The entries in the table are the minimum direct gap and formation energy of 18 crystals that contain oxygen, computed with PBEsol in GPAW. The mean atomic mass is simply obtained from the formula, whereas the other values come from the calculations.

```
crystal,structure,minimum direct gap (eV),formation energy (eV/atom),mean atomic mass (u)
YOF,P4/nmm,5.3,-3.9487,41.30
LuScB2O6,R-3,4.5,-3.1003,33.75
BaCaW2O8,I-4,4.3,-2.6519,56.09
BaSeO3,P2_1/m,3.7,-1.9468,52.86
Sr2SeSO6,Pm,3.7,-2.1059,38.23
BaCaZr2O6,I-42m,3.7,-3.3435,45.59
SrCaZr2O6,Pmm2,3.6,-3.3099,40.61
BaSrZr2O6,I-42m,3.5,-3.3752,50.34
Mg2GeO4,I-42d,3.2,-2.3181,26.46
CaHgC2O6,R-3,3.0,-1.6856,36.07
Si2As3PO14,P1,2.7,-1.6856,26.79
LuTa3O9,Pnma,2.7,-3.0403,66.29
Ge2OF2,P4_2/nmc,2.7,-1.6545,39.85
AlAuO2,P6_3/mmc,1.8,-1.8992,63.99
TiPbBi2O6,Pmm2,1.5,-1.6496,76.90
Sr2SeSO2,Cc,1.1,-1.7555,53.04
InAgO2,R-3m,1.0,-1.0768,63.67
CdPbO2,P2_1/m,0.9,-0.9372,87.90
```

The largest minimum direct gap in the table belongs to YOF (5.3 eV), the smallest to CdPbO2 (0.9 eV). The minimum direct gap and the formation energy run roughly against each other: a larger minimum direct gap usually comes with a lower formation energy. BaCaW2O8 and BaSrZr2O6 show that the rule can fail. The minimum direct gap is larger for BaCaW2O8 (4.3 eV) than for BaSrZr2O6 (3.5 eV), whereas the formation energy is higher for BaCaW2O8 (-2.6519 eV/atom) than for BaSrZr2O6 (-3.3752 eV/atom). A calculation of this kind does not establish that a crystal can be made, and some of the crystals considered here exist only on paper.